The table lists work function, density of states near the Fermi level and surface energy for 12 films that contain tungsten. All values were calculated with PBEsol in GPAW 26.7.0.

```
crystal,crystal structure,film,work function (eV),DOS within 0.2 eV of the Fermi level (states/eV per atom),surface energy (J/m²)
AgW3(111),Cu3Au type,6.9 Å,5.29,1.28,2.80
NiPtW(100),Imm2,4.1 Å,4.93,1.07,2.91
TaW2Mo(010),Cmm2,11.3 Å,4.82,0.68,3.24
CoW2B2(100),Immm,6.3 Å,4.79,0.55,4.23
NbW(010),Cmmm,13.5 Å,4.68,0.78,2.94
WSiGe(010),Pmmn,8.0 Å,4.52,0.70,2.18
WMoSi4(100),C2/m,15.7 Å,4.50,0.31,2.72
W3Si5Ge(100),Fmm2,6.8 Å,4.43,0.71,2.41
W2MoSi5Ge(010),Cm,9.1 Å,4.43,0.54,2.39
TiAl5AgW2(010),Fmm2,6.7 Å,4.42,0.85,1.89
TaWSi2Ge2(010),Amm2,9.3 Å,4.34,0.58,2.20
Ti2WSi6(100),C2/m,8.1 Å,4.23,0.47,1.90
```

The table shows a tendency. As the surface energy grows, the work function mostly grows as well. Compare CoW2B2(100) with AgW3(111). The surface energy of CoW2B2(100) is higher: 4.23 J/m² against 2.80 J/m². The work function of CoW2B2(100) is smaller: 4.79 eV against 5.29 eV.